The table covers 11 point defects in crystals that contain oxygen. Its columns give the change in volume per atom, gap between filled and empty levels, maximum atomic spin moment and distance to the site's neighbours, computed with r2SCAN in the unnamed plane-wave code.

```
crystal    crystal structure                      defect  change in volume (%)  gap between filled and empty levels (eV)  max. spin moment of an atom (μB)  mean distance to neighbours (Å)
LiTaO3                   R3c                      25% Ga                  -0.5                                       0.2                             0.612                           1.9763
ZrHfTi2O8               Cmm2                       25% V                  -0.8                                       0.7                             0.810                           1.9574
Sr3V2O8                 R-3m                    8.33% In                  -0.4                                       0.6                             0.274                           2.7365
PbO2                    Pa-3  Al-doped, cell of 48 atoms                  -2.6                                       0.0                             0.491                           1.9568
ZnO                 wurtzite  Pt-doped, cell of 36 atoms                   1.1                                       0.6                             1.050                           2.1701
InGaZnO4                 R3m   P-doped, cell of 28 atoms                   5.1                                       0.0                             0.277                           2.3922
HfTiPb2O6               P4mm  In-doped, cell of 30 atoms                  -0.1                                       0.9                             0.170                           2.6395
GaInO3              P6_3/mmc  Hg-doped, cell of 40 atoms                   0.8                                       0.0                             0.197                           2.2800
CaSeO4                I4_1/a   H-doped, cell of 24 atoms                   1.1                                       1.6                             0.428                           2.0732
Ti3PbO7               P2_1/m  Ag-doped, cell of 44 atoms                  -0.7                                       0.1                             0.417                           2.2931
CaO2                    C2/c                     12.5% Y                   0.4                                       0.0                             0.228                           2.3588
```

Do not look for a pattern between gap between filled and empty levels and maximum atomic spin moment here. The table shows none.